We list below the elastic constant C33, volume per atom, elastic constant C13 and density of 10 crystals of space group P-4m2. None of these numbers is measured: all come from PBE calculations run in GPAW.

| crystal | C33 (GPa) | volume per atom (Å³) | C13 (GPa) | density (g/cm³) |
|---|---|---|---|---|
| Mg2SeS | 62.85 | 24.903 | 44 | 2.661 |
| TaSiC2 | 325.19 | 12.547 | 138 | 7.711 |
| LiInTe2 | 32.23 | 33.657 | 19 | 4.649 |
| B2PN | 493.22 | 8.773 | 109 | 3.151 |
| HgCdTe2 | 45.44 | 36.293 | 30 | 6.499 |
| ZrHfO4 | 270.00 | 11.384 | 56 | 8.113 |
| Ge3Sn | 86.19 | 26.881 | 35 | 5.198 |
| B2SbAs | 222.48 | 16.037 | 60 | 5.651 |
| Si3Ge | 140.99 | 21.273 | 52 | 3.062 |
| AlBAs2 | 179.18 | 18.544 | 56 | 4.200 |

As a rule of thumb, a higher elastic constant C33 goes with a higher elastic constant C13 in this table, with some exceptions. One exception: B2PN has a higher elastic constant C33 than TaSiC2 (493.22 GPa against 325.19 GPa), while its elastic constant C13 is lower (109 GPa against 138 GPa). The elastic constant C13 ranges from 19 GPa for LiInTe2 up to 138 GPa for TaSiC2.